Table: surface energy, ionisation energy, electron affinity and minimum direct gap of films that contain germanium

The table lists the surface energy, ionisation energy, electron affinity and minimum direct gap of 7 films that contain germanium, calculated with PBE in VASP.

| crystal | crystal structure | film | surface energy (J/m²) | ionisation energy (eV) | electron affinity (eV) | minimum direct gap (eV) |
|---|---|---|---|---|---|---|
| Ag4GeCS6(010) | Cm | 17.7 Å | 0.1 | 5.5 | 4.695 | 0.87 |
| Si3GeC4(010) | Cm | 7.1 Å | 0.9 | 5.0 | 4.635 | 0.36 |
| SnGeSiC(11-20) | R3m | 3.8 Å | 0.8 | 4.8 | 4.017 | 0.93 |
| GeTe(11-20) | R3m | 10.6 Å | 0.3 | 4.8 | 4.197 | 0.69 |
| Sc2GeTe3Se(100) | Imm2 | 11.6 Å | 0.1 | 4.8 | 4.194 | 0.91 |
| Si2Ge2SnC(010) | Cm | 3.7 Å | 0.6 | 4.8 | 4.062 | 0.94 |
| Ge2Sb2Te5(010) | Cm | 6.1 Å | 0.1 | 4.5 | 3.797 | 0.76 |

The data give no clear connection between ionisation energy and surface energy. Splitting the table, the 3 crystals that contain silicon give a mean surface energy of 0.8 J/m² and the others a mean of 0.1 J/m².